Here we give the maximum atomic spin moment, gap between filled and empty levels and defect formation energy for 9 point defects in crystals that contain tantalum. These are calculated values, obtained with PBE in Quantum ESPRESSO.

| crystal | crystal structure | defect | max. spin moment of an atom (μB) | gap between filled and empty levels (eV) | defect formation energy (eV) |
|---|---|---|---|---|---|
| LiTaO3 | R3c | Li vacancy, cell of 39 atoms | 0.12 | 0.00 | 4.939 |
| Li2TaNbO6 | R3 | Ta-on-Li antisite (site 1 of 2), cell of 40 atoms | 0.18 | 0.00 | 3.349 |
| NaLiTaNbO6 | C2 | Na interstitial, cell of 31 atoms | 0.18 | 0.00 | 0.525 |
| YTaO4 | P2/c | Ta interstitial, cell of 25 atoms | 0.19 | 0.13 | 4.654 |
| LuTaSi2O8 | I-4 | Si vacancy (site 1 of 2), cell of 23 atoms | 0.64 | 0.72 | 12.351 |
| TaSbO5 | C2/m | Ta vacancy, cell of 27 atoms | 0.87 | 0.00 | 16.876 |
| LuTaO4 | C2/c | Ta vacancy, cell of 23 atoms | 1.03 | 0.06 | 16.821 |
| Ta2O5 | C2/m | Ta vacancy, cell of 27 atoms | 1.15 | 0.33 | 8.254 |
| K2TaNbO6 | Fm-3m | O interstitial, cell of 31 atoms | 1.29 | 1.16 | 4.551 |

Mean gap between filled and empty levels: 0.00 eV for the 3 crystals that contain lithium, 0.40 eV for all others. Crystals with a larger gap between filled and empty levels tend to have a larger maximum atomic spin moment as well, though not without exceptions.

Compare the Ta interstitial in YTaO4 and the Ta vacancy in TaSbO5. The gap between filled and empty levels of the Ta interstitial in YTaO4 (0.13 eV) is larger than that of the Ta vacancy in TaSbO5 (0.00 eV), but the maximum atomic spin moment of the Ta interstitial in YTaO4 (0.19 μB) is smaller than that of the Ta vacancy in TaSbO5 (0.87 μB). The tendency fails for the Si vacancy in LuTaSi2O8 and the Ta vacancy in LuTaO4 as well. Although the Si vacancy in LuTaSi2O8 is the one with the larger gap between filled and empty levels, at 0.72 eV versus 0.06 eV, its maximum atomic spin moment of 0.64 μB is smaller than the 1.03 μB of the Ta vacancy in LuTaO4.

Each defect is neutral, and its energy is for atoms exchanged with the pure elements.